### Calculated values of mean nearest-neighbour distance and formation energy across crystals of space group P4/nmm that contain chlorine

We compute the mean nearest-neighbour distance and formation energy of 13 crystals of space group P4/nmm that contain chlorine with PBE, using VASP 6.6.1, and collect the results in the table below. We derive the mean atomic mass from each formula, independently of the calculations.

<table>
<tr><th>crystal</th><th>mean nearest-neighbour distance (Å)</th><th>formation energy (eV/atom)</th><th>mean atomic mass (u)</th></tr>
<tr><td>SnBrCl</td><td>3.080</td><td>-0.8877</td><td>78.0</td></tr>
<tr><td>SrAgSeCl</td><td>2.870</td><td>-1.4137</td><td>77.5</td></tr>
<tr><td>CrBrCl</td><td>2.803</td><td>-0.4215</td><td>55.8</td></tr>
<tr><td>ZrBrCl</td><td>2.796</td><td>-0.8522</td><td>68.9</td></tr>
<tr><td>TiBrCl</td><td>2.791</td><td>-1.0286</td><td>54.4</td></tr>
<tr><td>FeBrCl</td><td>2.770</td><td>-0.1902</td><td>57.1</td></tr>
<tr><td>HfBrCl</td><td>2.756</td><td>-0.5940</td><td>97.9</td></tr>
<tr><td>CsLiBrCl</td><td>2.723</td><td>-1.8314</td><td>63.8</td></tr>
<tr><td>CsLiCl2</td><td>2.706</td><td>-1.9268</td><td>52.7</td></tr>
<tr><td>BiClO</td><td>2.590</td><td>-1.2732</td><td>86.8</td></tr>
<tr><td>YClO</td><td>2.531</td><td>-3.0963</td><td>46.8</td></tr>
<tr><td>LuClO</td><td>2.472</td><td>-3.1007</td><td>75.5</td></tr>
<tr><td>PClF4</td><td>1.776</td><td>-1.9207</td><td>23.7</td></tr>
</table>

The formation energy ranges from -3.1007 eV/atom for LuClO to -0.1902 eV/atom for FeBrCl. A higher formation energy mostly goes with a larger mean nearest-neighbour distance in this set. One exception is HfBrCl: its formation energy is higher than that of SrAgSeCl (-0.5940 eV/atom against -1.4137 eV/atom), yet its mean nearest-neighbour distance is smaller (2.756 Å against 2.870 Å). In the series TiBrCl -1.0286 eV/atom, ZrBrCl -0.8522 eV/atom, HfBrCl -0.5940 eV/atom, one element moves down its group of the periodic table, and the formation energy increases with every step. CsLiCl2 and PClF4 have nearly the same formation energy (-1.9268 eV/atom and -1.9207 eV/atom) but clearly different mean nearest-neighbour distance (2.706 Å and 1.776 Å).